We consider 8 point defects in crystals that contain nitrogen. Their defect formation energy and maximum shift of a host atom were calculated at the MACE-MPA-0 level with MACE 0.3.16 and are listed in the table.

| crystal | crystal structure | defect | defect formation energy (eV) | max. shift of a host atom (Å) |
|---|---|---|---|---|
| WN | WC type | N vacancy, cell of 35 atoms | 0.94 | 0.037 |
| InN | zinc blende | O interstitial, cell of 33 atoms | 0.50 | 0.620 |
| Ga3InN4 | Amm2 | H interstitial, −0.5% biaxial strain in the (010) plane, cell of 33 atoms | 0.77 | 0.208 |
| AlGaPN | Pmm2 | P-on-N antisite, cell of 32 atoms | 0.49 | 0.394 |
| AlN | wurtzite | Al vacancy, +1% biaxial strain in the (0001) plane, cell of 35 atoms | 8.35 | 0.337 |
| AlGaAsN | R3m | As-on-N antisite, cell of 28 atoms | 0.50 | 0.435 |
| Zr4C3N | Pm-3m | C-on-N antisite, cell of 32 atoms | 2.03 | 0.012 |
| Si3Ge3N8 | R3 | Si vacancy, cell of 27 atoms | 8.67 | 0.772 |

Among these crystals, the Si vacancy in Si3Ge3N8 has the highest defect formation energy, 8.67 eV, and the P-on-N antisite in AlGaPN the lowest, 0.49 eV. Sorting the crystals by defect formation energy does not bring any clear order into their maximum shifts of a host atom. Averaged over the 3 crystals that contain gallium, the defect formation energy is 0.59 eV. For the remaining crystals, the average is 4.10 eV.

Defect energies are for neutral defects, with atoms exchanged with the pure elements.